# Crystals of space group P3m1 and their mean nearest-neighbour distance, elastic constant C12 and elastic constant C11

For 12 crystals of space group P3m1 I have computed the mean nearest-neighbour distance, elastic constant C12 and elastic constant C11 with MACE-MPA-0, using MACE. The results are collected in the table below.

```
crystal      mean nearest-neighbour distance (Å)  C12 (GPa)  C11 (GPa)
ZnHgTeSe                                   2.659       34.8      60.71
Ga3SbAs2                                   2.516       32.8      92.79
FeCo2Ni                                    2.488      144.5     273.77
Si5Ge5Pb2                                  2.466       40.1      96.97
CaBeSeS                                    2.371       30.5      48.69
Ta4NbMoC2N4                                2.215      257.6     564.67
HfTa2NbN4                                  2.212      244.7     614.34
Nb2WCN2                                    2.198      251.8     548.69
MgCd2SnO4                                  2.150       62.9      95.79
Ti5NbC3N3                                  2.144      173.8     540.38
Zn5CuO6                                    1.993      115.0     181.92
AlGa2BN4                                   1.788      237.5     234.23
```

A higher elastic constant C12 goes, in most cases, with a higher elastic constant C11. A counterexample: ZnHgTeSe (elastic constant C12 34.8 GPa, elastic constant C11 60.71 GPa) and Ga3SbAs2 (elastic constant C12 32.8 GPa, elastic constant C11 92.79 GPa). The elastic constant C12 of ZnHgTeSe is higher, yet its elastic constant C11 is lower.